# Crystals of space group C2 that contain germanium: calculated Poisson's ratio, formation energy, transverse speed of sound and mean nearest-neighbour distance

Gathered in the table are 8 crystals of space group C2 that contain germanium, together with their Poisson's ratio, formation energy, transverse speed of sound and mean nearest-neighbour distance as calculated with UPET using PET-OMat-S.

| crystal | Poisson's ratio | formation energy (eV/atom) | transverse speed of sound (km/s) | mean nearest-neighbour distance (Å) |
|---|---|---|---|---|
| Co4SiGe7 | 0.301 | -0.1784 | 2.8 | 2.442 |
| Ge3Sn3N8 | 0.274 | 0.1405 | 3.3 | 1.903 |
| Zn2Ge2SbP3 | 0.235 | -0.1330 | 3.0 | 2.405 |
| TiTaSi2Ge2 | 0.221 | -0.4020 | 3.6 | 2.599 |
| Ti3TaSi4Ge4 | 0.214 | -0.4497 | 3.8 | 2.568 |
| ZrTi2TaSi6Ge2 | 0.209 | -0.4717 | 4.0 | 2.590 |
| ZrTi2VSi6Ge2 | 0.209 | -0.4611 | 4.3 | 2.551 |
| ZrTi2NbSi6Ge2 | 0.207 | -0.4913 | 4.3 | 2.591 |

The data suggest that the formation energy is generally higher in crystals whose Poisson's ratio is higher. A counterexample is provided by Co4SiGe7, whose Poisson's ratio is higher than that of Ge3Sn3N8 (0.301 against 0.274) while its formation energy is lower (-0.1784 eV/atom against 0.1405 eV/atom). Replacing one element by the next heavier member of its group, as in ZrTi2VSi6Ge2 -0.4611 eV/atom, ZrTi2NbSi6Ge2 -0.4913 eV/atom, ZrTi2TaSi6Ge2 -0.4717 eV/atom, does not shift the formation energy consistently in one direction. Averaged over the 5 crystals that contain titanium, the formation energy is -0.4552 eV/atom, while the other crystals average -0.0570 eV/atom. The highest formation energy in the set belongs to Ge3Sn3N8 (0.1405 eV/atom), and the lowest to ZrTi2NbSi6Ge2 (-0.4913 eV/atom).